Each of the 17 single layers that contain tellurium in the table was calculated with r2SCAN+D3(BJ) in GPAW, and the rows give the resulting band gap, mean nearest-neighbour distance and energy above the bulk.

| crystal | band gap (eV) | mean nearest-neighbour distance (Å) | energy above the bulk (J/m²) |
|---|---|---|---|
| MoTeS | 1.102 | 2.52 | 0.55 |
| CrSiTe3 | 0.795 | 2.52 | 0.32 |
| GaTe | 1.856 | 2.54 | 0.24 |
| AlGaTe2 | 2.155 | 2.57 | 0.23 |
| CuTe | 0.000 | 2.58 | 0.46 |
| HfPt3Te4Se4 | 0.532 | 2.60 | 0.42 |
| AlTe | 2.167 | 2.60 | 0.22 |
| GaInTeSe | 2.166 | 2.63 | 0.26 |
| GaTlTeSe | 1.614 | 2.65 | 0.31 |
| GaInTe2 | 1.766 | 2.68 | 0.24 |
| SnTeS | 0.000 | 2.72 | 0.31 |
| CdSnTeSe | 0.293 | 2.76 | 0.30 |
| ZrSiTe | 0.000 | 2.78 | 0.51 |
| InTe | 1.986 | 2.81 | 0.23 |
| CdPbTe2 | 1.231 | 2.87 | 0.26 |
| HgPbTe2 | 0.790 | 2.88 | 0.27 |
| Bi2TeSe2 | 1.464 | 2.94 | 0.32 |

The band gap and the energy above the bulk move mostly in opposite directions: a larger band gap usually goes with a lower energy above the bulk. MoTeS and SnTeS go against this tendency: MoTeS has the larger band gap (1.102 eV against 0.000 eV), yet its energy above the bulk is higher, 0.55 J/m² against 0.31 J/m². The 5 crystals that contain gallium have a mean band gap of 1.911 eV, the others one of 0.863 eV.